We calculated the mean nearest-neighbour distance and Fermi velocity of 17 crystals that contain carbon with optB88-vdW. The calculations used VASP 6.6.1. The table gives the results. The mean atomic mass comes from the chemical formula, not from the calculations.

```
crystal  structure  mean nearest-neighbour distance (Å)  mean atomic mass (u)  mean Fermi velocity (×10⁵ m/s)
W2C      CdI2 type                               2.1367                126.56                             6.6
HfTaC2        R-3m                               2.2654                 95.87                             7.2
Hf2BC         R-3m                               2.3480                 94.95                             5.8
TiWC          P3m1                               2.1243                 81.24                             2.2
TaNbC2        R-3m                               2.2406                 74.47                             7.0
VWC2          Pmm2                               2.1580                 64.70                             2.9
InC      rock salt                               2.4173                 63.42                             7.4
HfAlC2        R-3m                               2.2327                 57.37                             4.5
Se2C     CdI2 type                               2.2849                 56.65                             5.5
Nb2CN         P3m1                               2.0481                 52.96                             3.4
TiMoC         P3m1                               2.1219                 51.94                             2.1
ZrC      rock salt                               2.3567                 51.62                             5.6
NbVC2        P-6m2                               2.0814                 41.97                             4.2
ZrVC2         R-3m                               2.1856                 41.55                             3.8
TiCrC         P3m1                               2.0288                 37.29                             1.7
NbSiC2        P3m1                               1.9659                 36.25                             2.8
Ti2CN        P-6m2                               2.0497                 30.44                             4.3
```

The Fermi velocity ranges from 1.7 ×10⁵ m/s for TiCrC to 7.4 ×10⁵ m/s for InC. Crystals with a larger mean nearest-neighbour distance tend to have a higher Fermi velocity. VWC2 and Ti2CN go against this trend. The mean nearest-neighbour distance of VWC2 is larger (2.1580 Å against 2.0497 Å). Yet its Fermi velocity is lower: 2.9 ×10⁵ m/s against 4.3 ×10⁵ m/s. W2C and TiWC nearly match in mean nearest-neighbour distance: 2.1367 Å against 2.1243 Å. In Fermi velocity they do not: 6.6 ×10⁵ m/s against 2.2 ×10⁵ m/s. In the series TiCrC 1.7 ×10⁵ m/s, TiMoC 2.1 ×10⁵ m/s, TiWC 2.2 ×10⁵ m/s, one element moves down its group. The Fermi velocity rises at each step. On average, the Fermi velocity is 2.6 ×10⁵ m/s for the 4 crystals that contain titanium. For the rest, it is 5.1 ×10⁵ m/s.